The table below lists the density of states near the Fermi level and work function of 10 films that contain germanium, all calculated with SCAN in GPAW 26.7.0. Before these calculations, all structures were relaxed with PBEsol.

```
crystal,crystal structure,film,DOS within 0.2 eV of the Fermi level (states/eV per atom),work function (eV)
BeGeAs2(11-20),R3m,5.7 Å,0.25,5.49
Pt2Ge(10-10),P-62m,11.7 Å,0.29,5.21
Ta3Pt2Si2Ge2(001),–,"13 Å, Pt at the surface",0.56,4.99
PdPtSiGe(100),Pmn2_1,7.2 Å,0.37,4.83
PtGe(001),Pnma,12.2 Å,0.31,4.79
Si3Ge4C(010),Cm,7.5 Å,0.11,4.64
Ta2NbGe6(001),C222,20.3 Å,0.55,4.43
Ti2PdSi2Ge(001),–,"9 Å, Pd at the surface",0.60,4.29
Ta3Si4Ge2(001),–,"13 Å, Si at the surface",0.57,4.28
TiSiGe(001),–,"9 Å, Ge at the surface",0.75,3.90
```

TiSiGe(001) comes out with the highest density of states near the Fermi level, at 0.75 states/eV per atom, while Si3Ge4C(010) has the lowest density of states near the Fermi level, at 0.11 states/eV per atom. There is a rough trend that the density of states near the Fermi level is lower where the work function is larger. Ta3Pt2Si2Ge2(001) and Si3Ge4C(010) go the other way. Although the work function of Ta3Pt2Si2Ge2(001) (4.99 eV) is larger than that of Si3Ge4C(010) (4.64 eV), the density of states near the Fermi level of Ta3Pt2Si2Ge2(001) (0.56 states/eV per atom) is higher than that of Si3Ge4C(010) (0.11 states/eV per atom).